Films with (100) faces compared by mean nearest-neighbour distance and surface energy

Here we compare 18 films with (100) faces. For each one the table gives the mean nearest-neighbour distance and surface energy. The values come from PET-OMAD-S calculations in UPET 0.3.1.

| crystal | crystal structure | film | mean nearest-neighbour distance (Å) | surface energy (J/m²) |
|---|---|---|---|---|
| Al2O3(100) | C2/m | 11.6 Å | 1.79 | 0.729 |
| WSiO4(100) | Cmmm | 9.5 Å | 1.81 | 1.910 |
| AlSnBrN2(100) | I-4m2 | 7.4 Å | 1.99 | 0.725 |
| TiMo3CN(100) | Imm2 | 8.5 Å | 2.04 | 2.180 |
| CoNiSi4(100) | C2/m | 12.4 Å | 2.28 | 1.488 |
| Co2NiSi6(100) | I4/mmm | 7.5 Å | 2.28 | 1.833 |
| CoIrSi2(100) | P2_1 | 9.1 Å | 2.30 | 2.313 |
| TiTaSi4(100) | Amm2 | 7.1 Å | 2.47 | 2.013 |
| Nb2AsP(100) | Imm2 | 5.1 Å | 2.48 | 2.573 |
| Al2In3As5(100) | Imm2 | 8.4 Å | 2.52 | 0.596 |
| Al2Ga3Sb4As(100) | Imm2 | 4.3 Å | 2.56 | 0.508 |
| LaRhGe3(100) | I4mm | 4.4 Å | 2.57 | 0.989 |
| Ta3Ga2(100) | P4/mbm | 10.2 Å | 2.58 | 2.775 |
| ZrSiSe(100) | P4/nmm | 9.0 Å | 2.63 | 1.678 |
| Al3Ga2Sb5(100) | C2 | 14.6 Å | 2.66 | 0.821 |
| WGeSn(100) | C2/m | 8.6 Å | 2.72 | 1.145 |
| LiAg3(100) | I4/mmm | 4.0 Å | 2.73 | 0.992 |
| SnBi(100) | I-4m2 | 12.4 Å | 3.08 | 0.284 |

Compare the mean nearest-neighbour distance with the surface energy. No clear trend links them in this set. The mean nearest-neighbour distance ranges from 1.79 Å for Al2O3(100) to 3.08 Å for SnBi(100). The mean nearest-neighbour distance of Nb2AsP(100) is 2.48 Å. The mean nearest-neighbour distance of Al2In3As5(100) is 2.52 Å, nearly the same. Yet the surface energy is 2.573 J/m² for Nb2AsP(100) and 0.596 J/m² for Al2In3As5(100).